Calculations with PET-OMat-S in UPET 0.3.1 gave the volume per atom, density and formation energy listed here. The table holds 14 crystals of space group Pmm2. Mean atomic mass comes from the formula alone. No calculation is needed.

```
crystal,volume per atom (Å³),density (g/cm³),mean atomic mass (u),formation energy (eV/atom)
Na4Co4As3P,17.362,4.650,48.62,-0.383
NiPd2Rh,14.016,11.091,93.61,0.059
Al3GaAsP3,21.511,3.073,39.81,-0.534
TaSiSnC,17.104,8.246,84.94,0.533
AlGaSbN,18.981,5.084,58.12,-0.158
ScTa2V,18.307,10.381,114.45,0.248
Al3BAsP3,18.981,2.839,32.45,-0.337
Co3Cu3Sn2,13.532,9.278,75.61,0.082
MnCo2Ni,11.045,8.701,57.87,0.024
InSbAsP,24.712,5.753,85.62,0.017
VSiSnC,16.495,5.279,52.44,0.611
Mn2Ni3Pd2Pt,13.241,10.877,86.73,-0.200
NbSiSnC,17.292,6.043,62.93,0.475
Cu2AgPt,14.505,12.308,107.51,0.004
```

The largest volume per atom in the table belongs to InSbAsP. The smallest belongs to MnCo2Ni. Compare density and volume per atom. In most cases, the crystal with the higher density has the smaller volume per atom. The tendency does not hold for ScTa2V and VSiSnC. The density is 10.381 g/cm³ for ScTa2V and 5.279 g/cm³ for VSiSnC. The volume per atom is 18.307 Å³ for ScTa2V and 16.495 Å³ for VSiSnC, so larger for ScTa2V. Why is ScTa2V denser than VSiSnC? Its atoms take up more room, but they are heavier: 114.45 u on average, against 52.44 u. Density is mean atomic mass divided by volume per atom. The higher mass more than makes up for the larger volume. Consider the 3 crystals that contain nickel. On average their volume per atom is 12.767 Å³. The remaining crystals average 18.071 Å³. In the series VSiSnC 16.495 Å³, NbSiSnC 17.292 Å³, TaSiSnC 17.104 Å³, one element moves down its group. The volume per atom neither rises nor falls throughout.